A comparison of change in volume per atom, distance to the site's neighbours and substitution energy in tantalum-doped crystals

The table below lists the change in volume per atom, distance to the site's neighbours and substitution energy of 17 tantalum-doped crystals. All values were calculated with MACE-MPA-0 in MACE 0.3.16.

```
crystal     crystal structure                      defect  change in volume (%)  mean distance to neighbours (Å)  substitution energy (eV)
Co                        hcp  Ta-doped, cell of 36 atoms                 1.634                             2.56                     -0.04
OsSb2                    Pnnm  Ta-doped, cell of 24 atoms                 1.505                             2.76                      0.14
V3B2                   P4/mbm  Ta-doped, cell of 30 atoms                 1.428                             2.35                      0.26
ThWB4                    Cmmm  Ta-doped, cell of 24 atoms                 0.853                             2.46                     -0.51
TiAl2W3C2                P3m1  Ta-doped, cell of 32 atoms                 0.490                             2.14                     -1.26
TiIr3              Cu3Au type  Ta-doped, cell of 32 atoms                 0.464                             2.76                      0.13
ZrHfTi2Si8                 Cm  Ta-doped, cell of 24 atoms                 0.277                             2.72                      0.64
Ti3AlC                  Pm-3m  Ta-doped, cell of 40 atoms                 0.242                             2.12                      0.37
KSrNbPO6                F-43m  Ta-doped, cell of 40 atoms                 0.163                             2.02                     -0.77
NbWC                   P4/nmm  Ta-doped, cell of 24 atoms                -0.131                             2.24                     -0.18
TiAl4Cu                P4/nmm  Ta-doped, cell of 24 atoms                -0.686                             2.78                      0.32
ZrHf2Ti2N5                R3m  Ta-doped, cell of 40 atoms                -0.693                             2.23                      1.40
Mg2Zr3O8               P6_3mc  Ta-doped, cell of 26 atoms                -1.165                             2.03                      1.18
Zr2Ni                  I4/mcm  Ta-doped, cell of 24 atoms                -1.278                             3.13                      0.42
ScAg                CsCl type  Ta-doped, cell of 32 atoms                -1.389                             2.96                      2.08
ScN                 rock salt  Ta-doped, cell of 32 atoms                -1.431                             2.17                      0.28
SrGa2H2                 P-3m1  Ta-doped, cell of 40 atoms                -1.863                             2.09                      4.67
```

The highest substitution energy is found for Ta-doped SrGa2H2 and the lowest for Ta-doped TiAl2W3C2, with values of 4.67 eV and -1.26 eV. As a rough trend, the change in volume per atom is smaller for crystals whose substitution energy is higher. Ta-doped V3B2 departs from this tendency: its substitution energy is higher than that of Ta-doped KSrNbPO6 (0.26 eV against -0.77 eV), yet its change in volume per atom is larger (1.428 % against 0.163 %). Taking only the 3 crystals that contain tungsten, the mean substitution energy comes out as -0.65 eV, compared with 0.79 eV for the remaining ones.

The energies of the defects are for the neutral case, where atoms are exchanged with the pure elements.